**Fermi velocity, lattice parameter c and formation energy for a set of crystals of space group I4/mmm that contain tungsten**

Listed below are the Fermi velocity, lattice parameter c and formation energy of 6 crystals of space group I4/mmm that contain tungsten. None of the values is taken from experiment: each was calculated with PBEsol, with SIESTA used for the runs.

| crystal | mean Fermi velocity (×10⁵ m/s) | c (Å) | formation energy (eV/atom) |
|---|---|---|---|
| W2Mo | 7.37 | 9.4629 | -0.01 |
| WAs2 | 5.22 | 11.1322 | 0.24 |
| NiW2 | 2.11 | 8.3329 | 0.27 |
| Al3W | 3.67 | 8.2153 | -0.09 |
| TaW2 | 8.23 | 9.6242 | -0.12 |
| WGe2 | 4.74 | 8.2411 | 0.02 |

The Fermi velocity ranges from 2.11 ×10⁵ m/s for NiW2 to 8.23 ×10⁵ m/s for TaW2. The lattice parameter c and the Fermi velocity are seen to rise together in most cases, so that crystals with a larger lattice parameter c tend to show a higher Fermi velocity. The trend does not hold for WAs2 and W2Mo: although WAs2 has the larger lattice parameter c of the two (11.1322 Å against 9.4629 Å), its Fermi velocity of 5.22 ×10⁵ m/s is lower than the 7.37 ×10⁵ m/s of W2Mo. A similar lattice parameter c does not guarantee a similar Fermi velocity. For NiW2 and WGe2, the lattice parameter c is 8.3329 Å and 8.2411 Å, but the Fermi velocity is 2.11 ×10⁵ m/s and 4.74 ×10⁵ m/s.